For 12 rhodium vacancies, the table gives the defect formation energy and density of states near the Fermi level as calculated with PBE in VASP.

| crystal | crystal structure | defect | defect formation energy (eV) | DOS within 0.4 eV of the Fermi level (states/eV per atom) |
|---|---|---|---|---|
| Pt2Rh | CdI2 type | Rh vacancy, +1.5% biaxial strain in the (0001) plane, cell of 26 atoms | 1.28 | 1.640 |
| RhRu | R-3m | Rh vacancy, cell of 31 atoms | 2.51 | 1.221 |
| Zr2Rh3Mo | R-3m | Rh vacancy, cell of 23 atoms | 2.78 | 1.005 |
| Rh3Mo | P6_3/mmc | Rh vacancy, cell of 23 atoms | 1.96 | 0.838 |
| Y2ZnRh | P4/mmm | Rh vacancy, cell of 31 atoms | 1.84 | 0.718 |
| RhO2 | P4_2/mnm | Rh vacancy, cell of 23 atoms | 2.30 | 0.710 |
| MgRh | CsCl type | Rh vacancy, cell of 31 atoms | 0.22 | 0.689 |
| Rh3IrO8 | C2/m | Rh vacancy (site 2 of 2), cell of 23 atoms | 4.51 | 0.680 |
| RhPb2 | I4/mcm | Rh vacancy, cell of 23 atoms | 0.23 | 0.601 |
| Al2Rh | P4/mmm | Rh vacancy, cell of 23 atoms | 0.72 | 0.412 |
| Al4RhIr | I4/mmm | Rh vacancy, cell of 23 atoms | 2.77 | 0.396 |
| LiAl2Rh | I4/mmm | Rh vacancy, +2% biaxial strain in the (001) plane, cell of 31 atoms | 3.15 | 0.367 |

The table places the Rh vacancy in Pt2Rh at one end of the density of states near the Fermi level range, with 1.640 states/eV per atom, and the Rh vacancy in LiAl2Rh at the other, with 0.367 states/eV per atom. The density of states near the Fermi level does not follow the defect formation energy in any clear way here. A mean density of states near the Fermi level of 0.392 states/eV per atom holds for the 3 crystals that contain aluminium, against 0.900 states/eV per atom for the remaining ones.

The defects are neutral, and their energies refer to atoms exchanged with the pure elements.